For this sheet I ran PET-OMat-S+D3(BJ) calculations in UPET on 14 crystals that contain zinc. The table gives the resulting volume per atom and density. I obtained the mean atomic mass from the formula of each crystal, not from the calculations.

| crystal | mean atomic mass (u) | volume per atom (Å³) | density (g/cm³) |
|---|---|---|---|
| MgZn2Cd3Hg2Te8 (C2) | 119.64 | 32.83 | 6.1 |
| Mg4Zn4Te5Se3 (Pm) | 77.10 | 28.14 | 4.5 |
| Zn3Cd8HgSe10S2 (P1) | 89.58 | 26.58 | 5.6 |
| Zn3CdSe4 (Pmm2) | 78.05 | 24.05 | 5.4 |
| MgZnCdS3 (P3m1) | 49.71 | 22.23 | 3.7 |
| Zn4TeS3 (P-4m2) | 60.66 | 21.47 | 4.7 |
| MgZn3SeS3 (R3m) | 49.45 | 20.92 | 3.9 |
| ZnAl2S4 (spinel) | 35.37 | 17.69 | 3.3 |
| ZnGeSeC (I2_12_12_1) | 57.25 | 16.78 | 5.7 |
| ZnCdBrN (R3m) | 67.93 | 16.62 | 6.8 |
| MgZnBrN (R3m) | 45.90 | 14.84 | 5.1 |
| ZnGeN2 (P2_1/c) | 41.51 | 12.10 | 5.7 |
| ZnF2 (Pbcn) | 34.46 | 11.78 | 4.9 |
| TiZnO3 (Pna2_1) | 32.25 | 10.13 | 5.3 |

- In this table MgZn2Cd3Hg2Te8 has the largest volume per atom, 32.83 Å³, and TiZnO3 the smallest, 10.13 Å³.
- In most cases, the crystal with the larger volume per atom also has the higher mean atomic mass.
- Not every pair follows this. For MgZnCdS3 the volume per atom is 22.23 Å³ and for ZnCdBrN it is 16.62 Å³, so MgZnCdS3 has the larger volume per atom, yet the mean atomic mass of MgZnCdS3, 49.71 u, is lower than that of ZnCdBrN, 67.93 u.
- A further exception is MgZn3SeS3 against ZnGeSeC: MgZn3SeS3 has the larger volume per atom (20.92 Å³ versus 16.78 Å³), but its mean atomic mass is lower, at 49.45 u compared with 57.25 u.
- The 3 crystals that contain tellurium have a mean volume per atom of 27.48 Å³. For the others the mean is 17.61 Å³.